# Crystals that contain tellurium: formation energy, density and mean nearest-neighbour distance

We calculated the formation energy, density and mean nearest-neighbour distance of 15 crystals that contain tellurium. The method was PBEsol, and the program was VASP 6.6.1.

| crystal | structure | formation energy (eV/atom) | density (g/cm³) | mean nearest-neighbour distance (Å) |
|---|---|---|---|---|
| CuBiTeO | P4/nmm | −0.6037 | 9.075 | 2.486 |
| Mg4TeSe2S | I-42m | −1.1528 | 3.216 | 2.527 |
| FeCuTeSe | R3m | 0.0213 | 7.721 | 2.551 |
| GaCu2AgTe4 | I-42m | −0.1055 | 6.311 | 2.560 |
| Mg2Zn2Te3Se | Fmm2 | −0.6663 | 4.605 | 2.568 |
| AlGaIn2Te6 | P1 | −0.2788 | 5.460 | 2.639 |
| Zn2GaAgTe4 | I-42m | −0.3099 | 5.889 | 2.644 |
| Zn2Hg3Te4Se | R3m | −0.2319 | 7.136 | 2.678 |
| ZnCdHg2Te4 | I-42m | −0.2604 | 6.912 | 2.706 |
| Ga2TeS | R-3m | −0.2790 | 5.958 | 2.707 |
| Ga2In6Te6SeS | P1 | −0.2889 | 6.636 | 2.879 |
| Na2Sb2TeSe3 | Pm | −0.5738 | 5.088 | 2.903 |
| Bi3SbTe3Se3 | Cm | −0.2596 | 7.489 | 2.931 |
| Sn5Te2Se3 | R-3m | −0.3798 | 6.408 | 3.014 |
| Sn2TeSe | C2/m | −0.3588 | 6.443 | 3.019 |

Of all crystals listed, Sn2TeSe has the largest mean nearest-neighbour distance (3.019 Å). CuBiTeO has the smallest mean nearest-neighbour distance (2.486 Å). Knowing the density of a crystal in this table does not help predict its mean nearest-neighbour distance.